## Calculated minimum direct gap, formation energy and volume per atom for crystals that contain sulfur

Here are 6 crystals that contain sulfur, and for each one we've got the minimum direct gap, formation energy and volume per atom, computed with vdW-DF-C09 using SIESTA.

```
crystal,structure,minimum direct gap (eV),formation energy (eV/atom),volume per atom (Å³)
Cd2SeS,Cm,0.833,-0.6232,26.8
MgTiS3,P4mm,0.887,-1.2333,23.2
Mg5Te4S,I4/mmm,0.888,-1.0123,24.7
GeS,wurtzite,1.010,-0.3292,24.9
WMoTe2S2,Cm,1.227,-0.5517,20.9
Zn2SeS,Cm,1.650,-0.7403,21.4
```

The largest minimum direct gap in the table belongs to Zn2SeS, at 1.650 eV, and the smallest to Cd2SeS, at 0.833 eV. Volume per atom and minimum direct gap mostly pull in opposite directions in this table. One exception is GeS against MgTiS3: GeS has the larger volume per atom (24.9 Å³ versus 23.2 Å³), but its minimum direct gap is larger, 1.010 eV versus 0.887 eV.